The table below lists the density of states at the Fermi level, mean nearest-neighbour distance and work function of 6 films with (001) faces, which we calculate with PBE in VASP 6.6.1.

```
crystal        crystal structure                    film  DOS at the Fermi level (states/eV per atom)  mean nearest-neighbour distance (Å)  work function (eV)
Fe(001)                      fcc                   3.5 Å                                        0.825                                 2.46                 4.7
Co(001)                      fcc                  14.1 Å                                        1.212                                 2.46                 4.6
Co3PdSi4(001)                  –  9 Å, Pd at the surface                                        0.356                                 2.33                 4.6
Co3RuSi4(001)                  –  9 Å, Ru at the surface                                        0.574                                 2.32                 4.4
Ag2Pd(001)                  Immm                  17.3 Å                                        0.280                                 2.84                 4.4
Al9Ir2(001)               P2_1/c                  13.1 Å                                        0.334                                 2.52                 4.4
```

The density of states at the Fermi level and the work function largely go together: a higher density of states at the Fermi level usually comes with a larger work function. Co(001) and Fe(001) go against this tendency: Co(001) has the higher density of states at the Fermi level (1.212 states/eV per atom against 0.825 states/eV per atom), yet its work function is smaller (4.6 eV against 4.7 eV). Co(001) has the highest density of states at the Fermi level in the table, 1.212 states/eV per atom, and Ag2Pd(001) has the lowest, 0.280 states/eV per atom.